Crystals of space group Fm-3m that contain bromine: calculated lattice parameter a, minimum direct gap and minimum optical phonon frequency

Below are 7 crystals of space group Fm-3m that contain bromine with their lattice parameter a, minimum direct gap and minimum optical phonon frequency, as calculated using the unnamed code with PBEsol.

```
crystal	a (Å)	minimum direct gap (eV)	min. optical phonon at Γ (cm⁻¹)
Na6CdBr8	11.83	3.3	50
Cs2PtBr6	10.62	1.3	41
Cs2SeBr6	10.68	2.1	38
Cs2ZrBr6	10.80	2.7	28
Cs2YCuBr6	10.80	2.6	22
Cs2YInBr6	11.69	2.6	-31
Ag2SeBr6	9.89	0.8	-91
```

By and large, lattice parameter a increases along with minimum direct gap across these crystals. Against the tendency, Cs2ZrBr6 shows a larger minimum direct gap than Cs2YInBr6 (2.7 eV vs. 2.6 eV), while its lattice parameter a is smaller (10.80 Å vs. 11.69 Å). Of all entries, Na6CdBr8 has the largest minimum direct gap at 3.3 eV, while Ag2SeBr6 has the smallest at 0.8 eV. Per the usual convention, the table gives imaginary phonon frequencies as negative numbers. Should any appear for a structure, that structure is unstable in the form listed.